For 6 crystals of space group R3c that contain oxygen, the table lists maximum atomic spin moments. These are calculated values, obtained with r2SCAN+rVV10 in VASP 6.6.1. The structures had already been relaxed with PBEsol before any of these calculations. Unlike the other values, the mean atomic mass does not depend on the calculations, only on the formula.

| crystal | mean atomic mass (u) | max. spin moment of an atom (μB) |
|---|---|---|
| FeSbO3 | 45 | 4.1 |
| ScFeO3 | 30 | 4.0 |
| TiFeO3 | 30 | 3.8 |
| GaFeO3 | 35 | 4.1 |
| TiAlO3 | 25 | 0.9 |
| ScTiO3 | 28 | 0.8 |

The mean maximum atomic spin moment is 1.8 μB for the 3 crystals that contain titanium and 4.1 μB for all the others. The table suggests that the maximum atomic spin moment tends to be larger in crystals whose mean atomic mass is higher, at least as a rule. The trend breaks down for ScTiO3 and TiAlO3. Although ScTiO3 has the higher mean atomic mass of the two (28 u and 25 u), its maximum atomic spin moment is smaller than that of TiAlO3 (0.8 μB and 0.9 μB).